For 14 crystals that contain copper, the table gives the Fermi velocity and density of states near the Fermi level as obtained from PBEsol calculations carried out with Elk 10.4.9. These calculations start from structures relaxed with r2SCAN, not with the method used for the properties themselves. No calculation enters the mean atomic mass. It follows from the formula of each crystal.

| crystal | mean Fermi velocity (×10⁵ m/s) | mean atomic mass (u) | DOS within 0.2 eV of the Fermi level (states/eV per atom) |
|---|---|---|---|
| TaCuIr2 (P4/mmm) | 5.7 | 157.2 | 0.18 |
| Al2NiCu (Heusler) | 10.2 | 44.1 | 0.23 |
| ZnCu (CsCl type) | 13.5 | 64.5 | 0.25 |
| TaAl2Cu (P4/mmm) | 6.5 | 74.6 | 0.26 |
| AlCu3 (Fm-3m) | 11.8 | 54.4 | 0.27 |
| AlCu3 (Pmmm) | 10.1 | 54.4 | 0.28 |
| CuAu (P4/mmm) | 10.8 | 130.3 | 0.31 |
| Cu2AgSn (P-6m2) | 9.3 | 88.4 | 0.42 |
| CuO (P4_2/mmc) | 3.0 | 39.8 | 0.55 |
| Ni2CuSn (F-43m) | 6.1 | 74.9 | 0.56 |
| CuO (rock salt) | 4.7 | 39.8 | 0.72 |
| Nb3Cu (Cmmm) | 4.2 | 85.6 | 0.83 |
| TiCu2W (P4mm) | 2.2 | 89.7 | 1.11 |
| CuRu3 (Pmm2) | 2.8 | 91.7 | 1.22 |

There is a general tendency in the table for the density of states near the Fermi level to be lower when the Fermi velocity is higher. An exception is found in CuAu and TaCuIr2, where the crystal with the higher Fermi velocity, CuAu (10.8 ×10⁵ m/s against 5.7 ×10⁵ m/s), has the higher density of states near the Fermi level, 0.31 states/eV per atom against 0.18 states/eV per atom. The density of states near the Fermi level ranges from 0.18 states/eV per atom for TaCuIr2 to 1.22 states/eV per atom for CuRu3.